This section reports calculated values of the density of states near the Fermi level, volume per atom and formation energy for 15 crystals of space group I4/mmm. All calculations were carried out in GPAW at the PBEsol level.

| crystal | DOS within 0.2 eV of the Fermi level (states/eV per atom) | volume per atom (Å³) | formation energy (eV/atom) |
|---|---|---|---|
| Ti3Al | 1.039 | 16.2 | −0.26 |
| Zr2Cd | 0.787 | 21.2 | −0.15 |
| HfGa2Co2 | 0.532 | 14.4 | −0.27 |
| LaRu2P2 | 0.494 | 17.1 | −1.08 |
| BaCu2As2 | 0.442 | 20.0 | −0.53 |
| NiCuSn | 0.414 | 14.4 | −0.15 |
| BaAg2As2 | 0.413 | 22.7 | −0.50 |
| Nb4N3 | 0.403 | 11.6 | −1.20 |
| NbW2 | 0.392 | 16.2 | −0.07 |
| BaMg2Ge2 | 0.376 | 24.3 | −0.50 |
| Zr2HfN3 | 0.308 | 11.6 | −1.94 |
| BaRh2B2 | 0.256 | 17.1 | −0.47 |
| NaGa4 | 0.213 | 19.9 | −0.14 |
| HgPb2H6 | 0.172 | 12.0 | 0.43 |
| Mg2InPO2 | 0.120 | 14.4 | −1.57 |

The crystals NiCuSn and BaAg2As2 have nearly the same density of states near the Fermi level (0.414 states/eV per atom and 0.413 states/eV per atom) but clearly different values of volume per atom (14.4 Å³ and 22.7 Å³). Within this set, the volume per atom shows no evident dependence on the density of states near the Fermi level. Taken as a group, the 4 crystals that contain barium have a mean volume per atom of 21.0 Å³, against 15.4 Å³ for the rest of the table.